Using PBEsol calculations run in VASP, the substitution energy and distance to the site's neighbours were determined for 9 point defects in crystals that contain titanium. The results are shown below.

| crystal | crystal structure | defect | substitution energy (eV) | mean distance to neighbours (Å) |
|---|---|---|---|---|
| Ti2NbN3 | I4/mmm | Ta-doped, cell of 30 atoms | 0.0 | 2.117 |
| Zr2HfTiN2 | Amm2 | O-doped, cell of 24 atoms | -1.4 | 2.203 |
| ZrTi4N5 | I4/m | P-doped, cell of 30 atoms | 3.7 | 2.336 |
| Hf2Ti6CN7 | I4/mmm | Pb-doped, cell of 32 atoms | 8.6 | 2.345 |
| Zr2HfTiO8 | Pm | Cl-doped, cell of 24 atoms | 3.7 | 2.540 |
| Ti5Ge3 | P6_3/mcm | Mg-doped, cell of 32 atoms | 1.6 | 2.671 |
| TiAl3Cu | P3m1 | Zn-doped, cell of 30 atoms | 0.4 | 2.696 |
| Ti2CoAuGe2 | Pmn2_1 | Ag-doped, cell of 24 atoms | 0.5 | 2.771 |
| TiNbAlC | P-6m2 | Si-doped, cell of 32 atoms | -0.1 | 2.928 |

The substitution energy and the distance to the site's neighbours do not appear to be related in any consistent way for these crystals. The two ends of the range in distance to the site's neighbours are marked by Si-doped TiNbAlC, with 2.928 Å, and by Ta-doped Ti2NbN3, with 2.117 Å.